**Crystals that contain sulfur: formation energy, band gap, density and mean nearest-neighbour distance**

This data set contains 13 crystals that contain sulfur. For each, the unnamed code with r2SCAN+rVV10 provides the calculated formation energy, band gap, density and mean nearest-neighbour distance.

| crystal | structure | formation energy (eV/atom) | band gap (eV) | density (g/cm³) | mean nearest-neighbour distance (Å) |
|---|---|---|---|---|---|
| Hg6Te3SeS2 | Pmmm | -0.0623 | 0.00 | 9.68 | 2.88 |
| Bi4SeS | P-3m1 | -0.1906 | 0.00 | 8.73 | 2.97 |
| Sb4SeS | P-3m1 | -0.1071 | 0.00 | 6.02 | 2.84 |
| TiMoTeSeS2 | P3m1 | -0.9701 | 0.00 | 5.45 | 2.50 |
| As4SeS | P-3m1 | -0.0293 | 0.00 | 5.28 | 2.54 |
| Zr3SiS8 | P-3m1 | -1.4958 | 0.00 | 3.55 | 2.44 |
| TiMoSe2S2 | P3m1 | -1.0900 | 0.00 | 5.06 | 2.46 |
| TiMoTe2S2 | P3m1 | -0.8483 | 0.00 | 5.72 | 2.53 |
| In4SeS | P-3m1 | -0.4133 | 0.00 | 6.18 | 2.84 |
| Pb6Te3SeS2 | Pmmm | -0.5317 | 0.21 | 7.92 | 3.12 |
| Pb2SeS | P4/mmm | -0.6942 | 0.45 | 7.90 | 3.02 |
| ZrSi3S8 | P-3m1 | -0.8938 | 0.52 | 3.06 | 2.36 |
| CS2 | R-3c | 0.2133 | 3.07 | 1.64 | 1.55 |

CS2 shows the smallest mean nearest-neighbour distance (1.55 Å), while Pb6Te3SeS2 shows the largest (3.12 Å). Crystals with a larger mean nearest-neighbour distance mostly have a higher density as well.

Pb6Te3SeS2 and Hg6Te3SeS2 run against this tendency: Pb6Te3SeS2 has the larger mean nearest-neighbour distance (3.12 Å against 2.88 Å), yet its density is lower (7.92 g/cm³ against 9.68 g/cm³). The mean nearest-neighbour distance climbs at each step of the series As4SeS 2.54 Å, Sb4SeS 2.84 Å, Bi4SeS 2.97 Å, in which one element descends its group. Whether all of these crystals can be made lies outside what these calculations show. Some are known only on paper.